Calculated values of elastic constant C44, Poisson's ratio and shear modulus for crystals of space group F-43m

The following table gives the elastic constant C44, Poisson's ratio and shear modulus for 11 crystals of space group F-43m. These values come from PBEsol calculations carried out in the unnamed code.

| crystal | C44 (GPa) | Poisson's ratio | shear modulus (GPa) |
|---|---|---|---|
| ZrHfAl4 | 95 | 0.180 | 99 |
| TiTaIrMo | 102 | 0.292 | 123 |
| ZrTiIrMo | 73 | 0.316 | 86 |
| NbRuMo2 | 97 | 0.331 | 102 |
| InCu4Ag | 54 | 0.349 | 44 |
| MnFePdSi | 99 | 0.350 | 71 |
| CrFeCoGe | 139 | 0.375 | 66 |
| ScInPdPt | 74 | 0.384 | 38 |
| TiAlCuPt | 99 | 0.386 | 44 |
| TaCuW2 | 108 | 0.390 | 59 |
| SnTeS | 7 | 0.398 | 8 |

The shear modulus spans from 8 GPa for SnTeS to 123 GPa for TiTaIrMo. The shear modulus mostly decreases as the Poisson's ratio increases. Compared with InCu4Ag, CrFeCoGe has a higher Poisson's ratio (0.375 against 0.349) but a higher shear modulus (66 GPa against 44 GPa), contrary to the trend. A further exception involves TaCuW2 and ScInPdPt: TaCuW2 has the higher Poisson's ratio (0.390 against 0.384 for ScInPdPt), while its shear modulus (59 GPa) is higher than that of ScInPdPt (38 GPa). For the 3 crystals that contain molybdenum, the mean shear modulus is 104 GPa. The remaining crystals average 54 GPa.